**Table of elastic constant C13 and elastic constant C33 for crystals that contain selenium**

This table collects elastic constant C13 and elastic constant C33 for 19 crystals that contain selenium, all obtained from PET-OMat-S+D3(BJ) calculations in UPET.

```
crystal      structure  C13 (GPa)  C33 (GPa)
Hg2SeS           P-4m2      45.92         63
Zn7Se2S5           R3m      41.60        134
Hg5TeSe4         I-4m2      41.17         55
Zn3CdTe2SeS       P3m1      34.79        102
Zn3CdTe2Se2       P3m1      32.57         99
Bi6TeSe5          P3m1      31.75         50
BiPTe2Se           R3m      31.61         64
Sb2Se3            R-3m      28.33         47
SnSe2        CdI2 type      18.57         30
MoSe2         P6_3/mmc      16.34         60
ZrHfSnSe6         P312      15.32         47
In8Te2Se3S3       P3m1      14.67         39
GaTlSeS          P-6m2      13.50         37
InSe            P6_3mc      13.49         38
AlGaIn2Se3S       P3m1      13.31         43
Al2TeSe           P3m1      10.11         36
Al2SeS          P6_3mc       9.06         41
Al8Te4Se3S        P3m1       8.86         37
Hf3SeS5             R3       7.61         39
```

Sorting by elastic constant C13 shows a tendency: a higher elastic constant C13 is usually paired with a higher elastic constant C33. Compare SnSe2 and Al2SeS. The elastic constant C13 is 18.57 GPa for SnSe2 and 9.06 GPa for Al2SeS, and the elastic constant C33 is 30 GPa for SnSe2 and 41 GPa for Al2SeS. The crystal with the higher elastic constant C13 thus has the lower elastic constant C33, against the tendency. For the 3 crystals that contain zinc, the mean elastic constant C33 is 112 GPa, compared with 45 GPa for the others.